This table gives calculated transverse speed of sound and mean nearest-neighbour distance for 18 crystals that contain sulfur. The calculations used PBE and were run in GPAW 26.7.0.

| crystal | structure | transverse speed of sound (km/s) | mean nearest-neighbour distance (Å) |
|---|---|---|---|
| ZnS2 | Pa-3 | 2.94 | 2.2402 |
| LiAl5S8 | F-43m | 3.82 | 2.3378 |
| Si2Te3S | C2 | 1.66 | 2.3600 |
| Zn5CdSeS5 | P3m1 | 2.55 | 2.3798 |
| AlAgSeS | I2_12_12_1 | 2.07 | 2.3952 |
| CdZnS2 | P3m1 | 2.28 | 2.4094 |
| CdZnS2 | P-4m2 | 2.33 | 2.4201 |
| LiGaSeS | P3m1 | 2.34 | 2.5768 |
| In2S3 | R-3c | 2.19 | 2.5883 |
| Ge3TeSeS | Cm | 1.99 | 2.6164 |
| CdS | rock salt | 2.42 | 2.7441 |
| InS | rock salt | 1.48 | 2.8392 |
| Ca2SeS | P4/mmm | 3.34 | 2.9233 |
| Sr3CaS4 | Pm-3m | 3.17 | 2.9934 |
| Sr2SeS | P4/mmm | 2.71 | 3.0930 |
| BaS | rock salt | 2.43 | 3.2217 |
| K4SeS | P4/mmm | 2.12 | 3.2643 |
| Ba2SeS | P4/mmm | 2.26 | 3.2809 |

Among these crystals, LiAl5S8 shows the highest transverse speed of sound (3.82 km/s), while InS shows the lowest (1.48 km/s). For the crystals listed, the transverse speed of sound varies without any clear dependence on the mean nearest-neighbour distance. Along Ca2SeS 3.34 km/s, Sr2SeS 2.71 km/s, Ba2SeS 2.26 km/s, where a single element is exchanged for the one below it in the periodic table, every step brings a decrease in transverse speed of sound. A similar mean nearest-neighbour distance, 2.3378 Å for LiAl5S8 and 2.3600 Å for Si2Te3S, does not imply a similar transverse speed of sound here, since the values are 3.82 km/s and 1.66 km/s.